### Density and linear thermal expansion coefficient at 300 K of crystals of space group Pm-3m

For each of 14 crystals of space group Pm-3m, the table gives the density and linear thermal expansion coefficient at 300 K as calculated with PBEsol in VASP 6.6.1.

```
crystal   density (g/cm³)  linear thermal expansion at 300 K (×10⁻⁶/K)
TiNb3C4              7.23                                         5.30
ZrHf3C4             11.35                                         5.37
Hf3NbC4             11.83                                         5.70
HfTi3C4              7.28                                         5.85
Zr3TiC4              6.33                                         6.11
Y4AsP3               4.84                                         9.20
La4SbP3              5.61                                        10.23
TiGa3N4              6.76                                        11.60
YSc3S4               4.05                                        12.68
Mg8SiGe3             2.86                                        14.98
BaSr3Te4             5.01                                        15.25
CaPb3F8              7.00                                        22.99
CsRb3Br4             3.50                                        39.61
Rb3KI4               3.52                                        41.65
```

Values of density range from 2.86 g/cm³ for Mg8SiGe3 to 11.83 g/cm³ for Hf3NbC4. The density and the linear thermal expansion coefficient at 300 K broadly run in opposite directions: crystals with a higher density generally have a smaller linear thermal expansion coefficient at 300 K. Compare CaPb3F8 with Y4AsP3: the density is 7.00 g/cm³ against 4.84 g/cm³, so higher for CaPb3F8, while the linear thermal expansion coefficient at 300 K of CaPb3F8 is larger, 22.99 ×10⁻⁶/K against 9.20 ×10⁻⁶/K. Of the entries, 3 contain hafnium. Their mean density is 10.15 g/cm³, compared with 5.16 g/cm³ for the others.